For 9 single layers that contain bromine, we report the mean nearest-neighbour distance and minimum direct gap as obtained from calculations with PBEsol, run in Quantum ESPRESSO.

```json
[
  {"crystal": "CuBr", "mean nearest-neighbour distance (Å)": 2.447, "minimum direct gap (eV)": 1.648},
  {"crystal": "AgBr", "mean nearest-neighbour distance (Å)": 2.726, "minimum direct gap (eV)": 1.792},
  {"crystal": "Au2IBr", "mean nearest-neighbour distance (Å)": 2.773, "minimum direct gap (eV)": 0.608},
  {"crystal": "NbAlAs2Br2", "mean nearest-neighbour distance (Å)": 2.523, "minimum direct gap (eV)": 0.750},
  {"crystal": "LiBrO4", "mean nearest-neighbour distance (Å)": 1.709, "minimum direct gap (eV)": 3.549},
  {"crystal": "Ag2IBr", "mean nearest-neighbour distance (Å)": 2.746, "minimum direct gap (eV)": 1.631},
  {"crystal": "LiBiBr4", "mean nearest-neighbour distance (Å)": 2.779, "minimum direct gap (eV)": 2.686},
  {"crystal": "Cu2IBr", "mean nearest-neighbour distance (Å)": 2.488, "minimum direct gap (eV)": 1.506},
  {"crystal": "GeIBr", "mean nearest-neighbour distance (Å)": 2.860, "minimum direct gap (eV)": 2.696}
]
```

The mean nearest-neighbour distances do not follow the minimum direct gaps in any clear way across this set. Of all entries, LiBrO4 has the largest minimum direct gap, at 3.549 eV, while Au2IBr has the smallest minimum direct gap, at 0.608 eV.